Table of Fermi velocity and density of states near the Fermi level for elemental crystals

This table collects the Fermi velocity and density of states near the Fermi level of 16 elemental crystals. The values come from LDA calculations carried out in GPAW 26.7.0. The crystal structures were relaxed beforehand with PBEsol.

| crystal | structure | mean Fermi velocity (×10⁵ m/s) | DOS within 0.2 eV of the Fermi level (states/eV per atom) |
|---|---|---|---|
| Co | P6_3/mmc | 3.08 | 0.94 |
| Ti | bcc | 3.12 | 2.14 |
| Zr | hcp | 3.34 | 1.04 |
| Ti | fcc | 3.58 | 1.67 |
| Co | hcp | 3.74 | 0.89 |
| V | bcc | 4.04 | 1.77 |
| Cr | bcc | 5.39 | 0.70 |
| Ta | bcc | 6.16 | 1.31 |
| Ir | fcc | 7.96 | 0.91 |
| Li | bcc | 8.21 | 0.49 |
| Mg | hcp | 9.65 | 0.41 |
| Se | Pmma | 11.25 | 0.50 |
| Cu | P6_3/mmc | 11.34 | 0.29 |
| Sn | I4_1/amd | 12.73 | 0.48 |
| Cd | hcp | 14.40 | 0.21 |
| Al | fcc | 15.26 | 0.38 |

- Al shows the highest Fermi velocity of the set, 15.26 ×10⁵ m/s, and Co (P6_3/mmc) the lowest, 3.08 ×10⁵ m/s.
- Crystals with a higher density of states near the Fermi level tend to have a lower Fermi velocity.
- Compare V and Co (P6_3/mmc). The density of states near the Fermi level is higher for V (1.77 states/eV per atom) than for Co (P6_3/mmc) (0.94 states/eV per atom), while the Fermi velocity is higher for V (4.04 ×10⁵ m/s) than for Co (P6_3/mmc) (3.08 ×10⁵ m/s).